Each row is one of 15 crystals of space group R3m, with its density and volume per atom as calculated with HSE06 in VASP.

```
crystal     density (g/cm³)  volume per atom (Å³)
Al3GaSb3P               4.2                 26.80
CuSiSbS                 4.6                 22.14
MgAlSbTe                4.0                 31.40
Zn3Cd2Se4S              5.2                 24.70
GaHgSbS                 6.4                 27.54
BaTiO3                  6.0                 12.92
Zn2Cd2SeS3              4.7                 23.50
KNO3                    2.1                 16.10
Sc2CdO4                 4.7                 13.38
InBN2                   6.1                 10.44
InAsO3                  5.0                 15.65
GaCdAsSe                5.4                 25.63
Sn4S7O                  4.4                 22.30
AlGa3Sb3P               4.9                 26.64
NbAg3Te3Se              5.5                 33.17
```

Nothing in the table has a volume per atom above that of NbAg3Te3Se, 33.17 Å³, or below that of InBN2, 10.44 Å³. There is no obvious connection in this table between the density of a crystal and its volume per atom. We get density from two numbers, the mean atomic mass and the volume per atom. Mass in u over volume in Å³, times 1.6605, is the density in g/cm³. Split the table into the 5 crystals that contain oxygen and the others, and the mean volume per atom is 16.07 Å³ for the first group and 25.20 Å³ for the second.